# Oxygen vacancies, calculated defect formation energy and outward shift of the neighbours

The table lists the defect formation energy and outward shift of the neighbours of 8 oxygen vacancies, calculated with r2SCAN in VASP.

| crystal | crystal structure | defect | defect formation energy (eV) | mean outward shift of neighbours (Å) |
|---|---|---|---|---|
| Ta2O5 | Cmmm | O vacancy (site 1 of 3), cell of 27 atoms | 1.9 | 0.0 |
| MoPO5 | P4/n | O vacancy (1-fold site), cell of 27 atoms | 4.2 | 0.5 |
| K2CaC2O6 | R-3m | O vacancy, cell of 32 atoms | 5.0 | −0.3 |
| HfGeO4 | I4_1/a | O vacancy, cell of 23 atoms | 4.5 | −0.3 |
| K6Si2O7 | P2_1/c | O vacancy (site 2 of 4), cell of 29 atoms | 6.1 | −0.1 |
| Zr3HfO8 | Pmm2 | O vacancy (site 6 of 6), cell of 23 atoms | 6.3 | −0.1 |
| NaHO | Pbcm | O vacancy, cell of 23 atoms | 4.0 | −1.0 |
| HfWO5 | C2 | O vacancy (next to 2 W), cell of 27 atoms | 5.8 | 0.3 |

The O vacancy in Zr3HfO8 shows the highest defect formation energy, 6.3 eV, while the O vacancy in Ta2O5 shows the lowest defect formation energy, 1.9 eV. No consistent relation between the defect formation energy and the outward shift of the neighbours is apparent here. Crystals that contain hafnium, 3 in number, average a defect formation energy of 5.5 eV. The rest average 4.2 eV.

Neutral defects are assumed throughout. The reference for exchanged atoms is the pure elements.